Crystals that contain silicon: mean nearest-neighbour distances

Here are 14 crystals that contain silicon. The columns show mean nearest-neighbour distances. These are calculated values. The method is PBEsol, and the program is the unnamed code. The atomic mass values are not results of the calculations. They follow from the composition in the formula.

<table>
<tr><th>crystal</th><th>structure</th><th>mean nearest-neighbour distance (Å)</th><th>mean atomic mass (u)</th></tr>
<tr><td>Si3C</td><td>Pm</td><td>1.953</td><td>24.07</td></tr>
<tr><td>Si3SnC2</td><td>Cm</td><td>1.855</td><td>37.83</td></tr>
<tr><td>HfNb2Si6</td><td>C222</td><td>2.589</td><td>59.20</td></tr>
<tr><td>TiPd6Si3Ge3</td><td>P-6m2</td><td>2.504</td><td>76.04</td></tr>
<tr><td>Pd2Pt3Si3Ge2</td><td>Cmmm</td><td>2.566</td><td>102.76</td></tr>
<tr><td>MoSi7C8</td><td>R3m</td><td>1.893</td><td>24.29</td></tr>
<tr><td>Pd3PtSi8</td><td>Pm-3m</td><td>2.490</td><td>61.59</td></tr>
<tr><td>PdPt3Si8</td><td>C2/m</td><td>2.388</td><td>76.36</td></tr>
<tr><td>SiC</td><td>P2_1</td><td>1.722</td><td>20.05</td></tr>
<tr><td>Si5GeN8</td><td>R-3m</td><td>1.817</td><td>23.22</td></tr>
<tr><td>Si4Ge3SnPb3C5</td><td>Pm</td><td>2.080</td><td>70.66</td></tr>
<tr><td>WSiO4</td><td>Cmmm</td><td>1.812</td><td>45.99</td></tr>
<tr><td>Y2NiSiS6</td><td>P4/mmm</td><td>2.386</td><td>45.70</td></tr>
<tr><td>FeSi</td><td>P2_13</td><td>2.256</td><td>41.97</td></tr>
</table>

- The mean atomic mass and the mean nearest-neighbour distance tend to rise together. A higher mean atomic mass usually comes with a larger mean nearest-neighbour distance. Some crystals may not follow.
- An exception is PdPt3Si8 compared with HfNb2Si6. Its mean atomic mass is higher: 76.36 u versus 59.20 u. Its mean nearest-neighbour distance is smaller: 2.388 Å versus 2.589 Å.
- Compare WSiO4 with Y2NiSiS6. The mean atomic mass is almost equal, 45.99 u against 45.70 u. The mean nearest-neighbour distance is not: 1.812 Å against 2.386 Å.
- HfNb2Si6 has the largest mean nearest-neighbour distance in the table, at 2.589 Å. SiC has the smallest, at 1.722 Å.